### Crystals of space group P6_3mc: transverse speed of sound and longitudinal speed of sound

Listed here are 8 crystals of space group P6_3mc together with their transverse speed of sound and longitudinal speed of sound. The values were computed with PBEsol in VASP.

<table>
<tr><th>crystal</th><th>transverse speed of sound (km/s)</th><th>longitudinal speed of sound (km/s)</th></tr>
<tr><td>NbNiGe</td><td>3.21</td><td>5.89</td></tr>
<tr><td>SiSn</td><td>2.91</td><td>5.00</td></tr>
<tr><td>ZnHgSe2</td><td>1.66</td><td>3.43</td></tr>
<tr><td>HgCdSe2</td><td>1.45</td><td>3.22</td></tr>
<tr><td>KSnSb</td><td>1.76</td><td>3.08</td></tr>
<tr><td>MgHgTe2</td><td>1.45</td><td>3.06</td></tr>
<tr><td>HgCdTe2</td><td>1.41</td><td>2.95</td></tr>
<tr><td>KSnBi</td><td>1.51</td><td>2.65</td></tr>
</table>

A higher longitudinal speed of sound mostly goes together with a higher transverse speed of sound in this table. HgCdSe2 and KSnBi do not follow the tendency. The longitudinal speed of sound is 3.22 km/s for HgCdSe2 and 2.65 km/s for KSnBi, so higher for HgCdSe2, while the transverse speed of sound of HgCdSe2 (1.45 km/s) is lower than that of KSnBi (1.51 km/s). The mean transverse speed of sound is 1.49 km/s among the 4 crystals that contain mercury and 2.35 km/s among the remainder.